## Calculated volume per atom and band gap of crystals of space group P4_2/nmc

The following table gives calculated values for the volume per atom and band gap of 8 crystals of space group P4_2/nmc. All values come from PBE calculations performed in the unnamed plane-wave code.

```
crystal  volume per atom (Å³)  band gap (eV)
Bi2Te                    37.4           0.00
YZr2                     28.8           0.00
Mg2Se                    27.5           0.00
PbO2                     13.7           0.00
ZrO2                     11.6           4.04
HfO2                     11.4           4.67
TeO4                     11.0           0.61
TiO2                     10.2           2.54
```

The sequence TiO2 2.54 eV, ZrO2 4.04 eV, HfO2 4.67 eV shows the band gap growing with each step down the group. A larger volume per atom is usually accompanied by a smaller band gap in this table. Not every pair follows the trend. ZrO2, whose volume per atom is larger than that of TeO4 (11.6 Å³ versus 11.0 Å³), has a band gap of 4.04 eV, which is larger than the 0.61 eV found for TeO4. The same irregularity appears in the comparison of HfO2 with TiO2, where HfO2 combines the larger volume per atom (11.4 Å³, against 10.2 Å³) with a band gap that is larger (4.67 eV, against 2.54 eV).

The band gaps from PBE generally fall short of those found by measurement. PBE usually gives volumes slightly larger than measured, and therefore densities slightly too low.